# Calculated minimum direct gaps of crystals of three elements

This table gives calculated values of the minimum direct gaps for 9 crystals of three elements. The calculations were carried out with PBEsol in GPAW. Before these calculations, the structures had been relaxed with PBE+D3(BJ). The column for mean atomic mass comes from the chemical formula alone and not from the calculations.

```
crystal   structure  minimum direct gap (eV)  mean atomic mass (u)
W2Se3S         P3m1                      1.3                106.11
SnSeS          P3m1                      1.1                 76.58
W2TeS3         P3m1                      1.1                 98.58
Hf3Se2S4         Cm                      0.8                 91.29
Mo2TeSe3     Pmn2_1                      0.8                 92.74
SnPbI6           R3                      0.7                135.91
TiBr2F2        Cmmm                      0.6                 49.13
Hf2Se3S          Cm                      0.3                104.33
GaInSe2         R3m                      0.2                 85.62
```

Sorting the crystals by minimum direct gap reveals no consistent pattern in their mean atomic mass. Grouping the table shows a difference in minimum direct gap: a mean of 0.9 eV for the 5 crystals that contain sulfur, and 0.6 eV for the rest.